# Calculated density, formation energy and lattice parameter a of crystals of the NiAs type

This table contains calculated density, formation energy and lattice parameter a for 16 crystals of the NiAs type. Method: MACE-MPA-0. Program: MACE 0.3.16. Mean atomic mass: obtained from the formula, not computed.

\begin{tabular}{lrrrr}
\hline
crystal & density (g/cm³) & formation energy (eV/atom) & mean atomic mass (u) & a (Å) \\
\hline
BN & 3.836 & 0.362 & 12.4 & 2.5121 \\
CaSi & 2.268 & -0.034 & 34.1 & 3.5807 \\
CoB & 7.100 & -0.256 & 34.9 & 3.2135 \\
FeSi & 6.321 & -0.372 & 42.0 & 2.7404 \\
SiGe & 4.550 & 0.351 & 50.4 & 3.7336 \\
MoS & 7.305 & -0.132 & 64.0 & 3.0528 \\
MnAs & 6.534 & -0.279 & 64.9 & 3.6931 \\
GaSe & 5.629 & -0.350 & 74.3 & 3.8722 \\
CdSe & 6.648 & -0.455 & 95.7 & 4.0404 \\
GeSb & 6.396 & 0.170 & 97.2 & 4.0727 \\
WC & 15.591 & -0.035 & 97.9 & 2.8922 \\
GdAs & 7.282 & -1.354 & 116.1 & 4.1150 \\
SmY & 6.016 & -0.008 & 119.6 & 3.6288 \\
CdTe & 6.860 & -0.288 & 120.0 & 4.3331 \\
SmGd & 7.705 & -0.006 & 153.8 & 3.6315 \\
DyBi & 9.497 & -0.811 & 185.7 & 4.4441 \\
\hline
\end{tabular}

The largest lattice parameter a in the table belongs to DyBi (4.4441 Å), the smallest lattice parameter a to BN (2.5121 Å). Crystals with a larger lattice parameter a tend to have a higher mean atomic mass.

Against the trend, SiGe, although its lattice parameter a (3.7336 Å) is larger than that of WC (2.8922 Å), has a mean atomic mass of 50.4 u, which is lower than the 97.9 u of WC. MnAs and SmGd have nearly the same lattice parameter a (3.6931 Å and 3.6315 Å), but their mean atomic mass differs clearly: 64.9 u and 153.8 u.